**Table of maximum atomic spin moments for crystals of space group C2/m**

This table collects the maximum atomic spin moments of 11 crystals of space group C2/m. The values come from r2SCAN calculations carried out in VASP. All structures had been relaxed with PBE+U before these calculations. The column of mean atomic mass derives from composition alone.

| crystal | mean atomic mass (u) | max. spin moment of an atom (μB) |
|---|---|---|
| Hf2MnAgF11 | 49 | 4.65 |
| Ga2Fe2SiO8 | 31 | 4.15 |
| Li4V3SbO8 | 27 | 1.95 |
| Hf2MnCuF11 | 46 | 4.65 |
| Na3Ni2BiO6 | 41 | 1.66 |
| Sr2V4O9F2 | 33 | 0.98 |
| Li3VZn4O8 | 29 | 0.00 |
| Li3FeCo2O6 | 24 | 4.10 |
| Rb2CoF5 | 41 | 3.20 |
| Ba2Ni7Hg3O14 | 58 | 0.88 |
| Li4V3GaO8 | 24 | 1.78 |

For the 8 entries that contain oxygen, the mean maximum atomic spin moment comes to 1.94 μB. For the rest it is 4.17 μB. The data give no clear trend of maximum atomic spin moment with mean atomic mass.

These calculations leave open whether every crystal listed can be made. Some are known only on paper.